### Calculated values: minimum optical phonon frequency, elastic constant C13 and effective hole mass of crystals of space group P-3m1 that contain sulfur

The table below lists minimum optical phonon frequency, elastic constant C13 and effective hole mass for 7 crystals of space group P-3m1 that contain sulfur, calculated with PBEsol in VASP 6.6.1.

```
crystal	min. optical phonon at Γ (cm⁻¹)	C13 (GPa)	hole mass (mₑ)
BaAg2S2	54	43	0.339
LiSbS2	75	20	0.651
Pb3Te2S	42	38	0.104
Sr3SeS2	85	34	0.504
CsAu3S2	41	9	0.427
CdPb2S3	49	53	0.435
LiIrS2	174	39	0.723
```

Of all entries, LiIrS2 has the largest effective hole mass, at 0.723 mₑ. Pb3Te2S has the smallest, at 0.104 mₑ. Sorting by effective hole mass roughly sorts by minimum optical phonon frequency as well, with a larger effective hole mass usually meaning a higher minimum optical phonon frequency. LiSbS2 goes against this: its effective hole mass is larger than that of Sr3SeS2 (0.651 mₑ against 0.504 mₑ), yet its minimum optical phonon frequency is lower (75 cm⁻¹ against 85 cm⁻¹).